6 sheets that contain molybdenum were calculated with r2SCAN+rVV10 in VASP 6.6.1. The table gives their layer spacing, mean nearest-neighbour distance, energy above the bulk and band gap.

| crystal | form | layer spacing (Å) | mean nearest-neighbour distance (Å) | energy above the bulk (J/m²) | band gap (eV) |
|---|---|---|---|---|---|
| MoSeS | 2 layers | 6.371 | 2.448 | 0.415 | 0.88 |
| WMoSe2S2 | 2 layers | 6.433 | 2.447 | 0.410 | 0.90 |
| Mo2SeS3 | 3 layers | 6.340 | 2.422 | 0.384 | 1.09 |
| MoTe2 | 2 layers | 7.166 | 2.724 | 0.355 | 1.11 |
| WMoTe3Se | 2 layers | 7.141 | 2.628 | 0.352 | 1.18 |
| CdMoTeO6 | 2 layers | 9.032 | 1.861 | 0.558 | 3.45 |

The mean nearest-neighbour distance ranges from 1.861 Å for CdMoTeO6 to 2.724 Å for MoTe2. As a rule, the entries with higher energies above the bulk show smaller mean nearest-neighbour distances. The trend breaks for MoSeS and Mo2SeS3. Although the energy above the bulk of MoSeS is higher, at 0.415 J/m² against 0.384 J/m², its mean nearest-neighbour distance of 2.448 Å is larger than the 2.422 Å of Mo2SeS3.